This table covers mean nearest-neighbour distance and surface energy for 11 films that contain platinum. The numbers come from calculations. They were run in UPET 0.3.1 with PET-OMat-S.

```
crystal          crystal structure    film  mean nearest-neighbour distance (Å)  surface energy (J/m²)
Ca2ZnPt(010)                  Amm2   8.4 Å                                 2.73                  0.620
PtGe2(010)                    Pnnm  15.7 Å                                 2.53                  0.906
PdPtSi2(010)                P2_1/m   3.6 Å                                 2.43                  1.097
Al6NiPt3(11-20)               P3m1   8.3 Å                                 2.50                  1.377
Al4Ni3Pt(110)               P4/mmm   8.2 Å                                 2.48                  1.404
TiPtSi2(010)                Pmc2_1   6.6 Å                                 2.46                  1.522
Mn2PtIr(001)                  C2/m   4.3 Å                                 2.59                  1.703
FeNiPt2(110)                  Pmmm   8.6 Å                                 2.60                  1.724
AlCo2Pt(100)                I4/mmm   7.3 Å                                 2.51                  2.045
ZrPtSi(010)                   Pnma   5.9 Å                                 2.54                  2.110
TiPtSi(010)                   Pnma   9.4 Å                                 2.47                  2.118
```

Compare the mean nearest-neighbour distance with the surface energy. No clear pattern appears. The top value of the surface energy belongs to TiPtSi(010): 2.118 J/m². The bottom value belongs to Ca2ZnPt(010): 0.620 J/m². Compare Al6NiPt3(11-20) with AlCo2Pt(100). The mean nearest-neighbour distance is almost equal, 2.50 Å against 2.51 Å. The surface energy is not: 1.377 J/m² against 2.045 J/m².